Below are 9 crystals of space group Fm-3m with their densities, as calculated in VASP with PBE. The mean atomic mass column is taken from the formula rather than from the calculations.

\begin{tabular}{lrr}
\hline
crystal & density (g/cm³) & mean atomic mass (u) \\
\hline
Ag & 8.3 & 108 \\
YbTi3 & 6.7 & 79 \\
La3Zr & 6.5 & 127 \\
Rb2AlAuBr6 & 4.6 & 87 \\
Sr3Hf & 4.5 & 110 \\
CdTeF6 & 3.6 & 44 \\
TiAl3 & 3.3 & 32 \\
AlC3 & 3.0 & 16 \\
Al & 2.3 & 27 \\
\hline
\end{tabular}

There is a rough trend that the density is higher where the mean atomic mass is higher. Sr3Hf and YbTi3 do not follow this. The mean atomic mass of Sr3Hf is higher (110 u versus 79 u), but its density of 4.5 g/cm³ is lower than the 6.7 g/cm³ of YbTi3. With a volume per atom of 40.39 Å³ against 19.62 Å³ for YbTi3, the atoms of Sr3Hf are spread out enough to make it the less dense of the two, despite their higher mass. La3Zr and Ag also go against the trend: the mean atomic mass of La3Zr is higher (127 u against 108 u), yet its density is lower (6.5 g/cm³ against 8.3 g/cm³). The volume per atom explains this one. It is 32.28 Å³ for La3Zr and 21.58 Å³ for Ag, and that difference outweighs the heavier atoms of La3Zr, so La3Zr ends up less dense. Ag comes out with the highest density, at 8.3 g/cm³, while Al has the lowest density, at 2.3 g/cm³. The mean density is 3.3 g/cm³ for the 4 crystals that contain aluminium and 5.9 g/cm³ for all other crystals in the table. Ag and Sr3Hf have nearly the same mean atomic mass (108 u and 110 u), but clearly different densities (8.3 g/cm³ and 4.5 g/cm³). With PBE, expect volumes a little above the measured ones and densities a little below.